**Bulk modulus, elastic constant C11 and elastic constant C33 across crystals of space group P3m1 that contain nitrogen**

We calculate the bulk modulus, elastic constant C11 and elastic constant C33 of 12 crystals of space group P3m1 that contain nitrogen with GFN1-xTB, running tblite, and collect the results in this table. Unlike the other columns, the mean atomic mass follows from the formula rather than from the calculations.

| crystal | mean atomic mass (u) | bulk modulus (GPa) | C11 (GPa) | C33 (GPa) |
|---|---|---|---|---|
| B2AsN | 27.64 | 231.14 | 377.2 | 602.20 |
| B2PN | 16.65 | 217.78 | 435.2 | 621.38 |
| HfV5CN5 | 42.94 | 183.36 | 323.5 | 278.21 |
| GaB3P2N2 | 24.01 | 168.64 | 279.6 | 389.57 |
| GaB3As2N2 | 35.00 | 161.39 | 209.7 | 379.47 |
| B3SbAs2N2 | 41.51 | 133.06 | 254.1 | 223.14 |
| Ga2In3AsN6 | 53.57 | 83.66 | 107.2 | 135.53 |
| Ga3InAsN3 | 55.12 | 78.38 | 118.7 | 148.11 |
| AlIn3P3N | 59.80 | 68.29 | 106.7 | 119.51 |
| Al4Ga2As5N | 53.00 | 67.53 | 105.8 | 127.51 |
| Al2Ga4As5N | 60.12 | 64.56 | 99.9 | 125.82 |
| Ga6As5N | 67.25 | 60.92 | 97.9 | 122.67 |

The bulk modulus and the elastic constant C11 tend to rise together: a higher bulk modulus usually comes with a higher elastic constant C11. Compare B2AsN with B2PN: B2AsN has a higher bulk modulus (231.14 GPa against 217.78 GPa), and still its elastic constant C11 is lower (377.2 GPa against 435.2 GPa).